Here, 8 sheets that contain arsenic are listed with their energy above the bulk, mean nearest-neighbour distance and band gap. Each value was computed with r2SCAN+D3(BJ) in the unnamed plane-wave code.

```
crystal             form  energy above the bulk (J/m²)  mean nearest-neighbour distance (Å)  band gap (eV)
Hg3AsSe3SI      2 layers                         0.406                                2.508           1.54
As2Te2S         2 layers                         0.360                                2.752           0.97
As2Se3          2 layers                         0.351                                2.400           1.84
Ge3As2P     single layer                         0.343                                2.388           1.90
AsSe2       single layer                         0.303                                2.370           2.03
Sn2AsPCl2       2 layers                         0.303                                2.403           0.69
GeAsSe      single layer                         0.301                                2.389           2.27
Ga2AsI      single layer                         0.255                                2.528           0.26
```

The columns for band gap and mean nearest-neighbour distance show a trend. The mean nearest-neighbour distance mostly decreases as the band gap increases. One exception can be seen when Hg3AsSe3SI is compared with Sn2AsPCl2. Hg3AsSe3SI has the larger band gap, 1.54 eV against 0.69 eV. But its mean nearest-neighbour distance is larger, 2.508 Å against 2.403 Å. Of all crystals in the table, GeAsSe has the largest band gap, at 2.27 eV. Ga2AsI has the smallest band gap, at 0.26 eV. Of the crystals in the table, 4 contain selenium. Their mean band gap is 1.92 eV. The mean band gap of all others is 0.95 eV.